The formation energy, volume per atom and density of 13 crystals that contain platinum were obtained from PBE calculations performed with VASP 6.6.1 and are collected in the table. The column for the mean atomic mass is given by the formula and does not depend on the calculations.

| crystal | structure | mean atomic mass (u) | formation energy (eV/atom) | volume per atom (Å³) | density (g/cm³) |
|---|---|---|---|---|---|
| CoPtRuSi6 | I4mm | 58.18 | -0.40 | 14.7 | 6.562 |
| PtGeSb2TeSe4 | Cm | 106.08 | -0.13 | 26.5 | 6.648 |
| Al3Pt | P2/m | 69.01 | -0.38 | 16.8 | 6.805 |
| Ti4PdPt3Si8 | Pm | 69.24 | -0.49 | 15.8 | 7.276 |
| PtPbH6 | R-3m | 51.04 | 0.10 | 10.5 | 8.045 |
| CoPtSi2 | P2_1/m | 77.55 | -0.65 | 13.5 | 9.533 |
| Zr4Pt3RuSi4 | Pm | 96.96 | -1.11 | 16.5 | 9.787 |
| CoPtSeO | R3m | 87.25 | -0.31 | 14.2 | 10.190 |
| CoPtGe2 | Pmc2_1 | 99.82 | -0.37 | 15.0 | 11.066 |
| Pt3IrSi3Ge | Pm | 116.79 | -0.64 | 15.5 | 12.549 |
| TaCuAgPt | Pmmm | 136.86 | 0.01 | 16.2 | 14.030 |
| NiPt2IrGe2 | P-4m2 | 131.06 | -0.29 | 14.9 | 14.564 |
| Au3Pt | Cu3Au type | 196.50 | 0.04 | 17.3 | 18.857 |

The highest density in the table is found for Au3Pt (18.857 g/cm³), and the lowest for CoPtRuSi6 (6.562 g/cm³). Crystals with a higher density tend to have a higher mean atomic mass as well. Not every pair fits. For CoPtSi2 the density is 9.533 g/cm³ and the mean atomic mass is 77.55 u. For PtGeSb2TeSe4 they are 6.648 g/cm³ and 106.08 u. The mean atomic mass of CoPtSi2 is lower, although its density is higher. The lower density of PtGeSb2TeSe4 compared with CoPtSi2 is obtained despite its heavier atoms. The reason is the volume per atom, which is 26.5 Å³ for PtGeSb2TeSe4 and 13.5 Å³ for CoPtSi2. Density being mean atomic mass over volume per atom, the difference in volume decides the result. An exception is likewise recorded for PtPbH6 relative to Al3Pt. The higher density belongs to PtPbH6, at 8.045 g/cm³ against 6.805 g/cm³, yet a mean atomic mass of 51.04 u is obtained for PtPbH6, which is lower than the 69.01 u of Al3Pt. Heavier atoms and a lower density are both found for Al3Pt relative to PtPbH6. The explanation lies in the room the atoms take up: a volume per atom of 16.8 Å³ is obtained for Al3Pt, compared with 10.5 Å³ for PtPbH6. With density given by mean atomic mass over volume per atom, the volume difference determines the order.

Slightly too large volumes, and hence slightly too low densities, are usually obtained with PBE.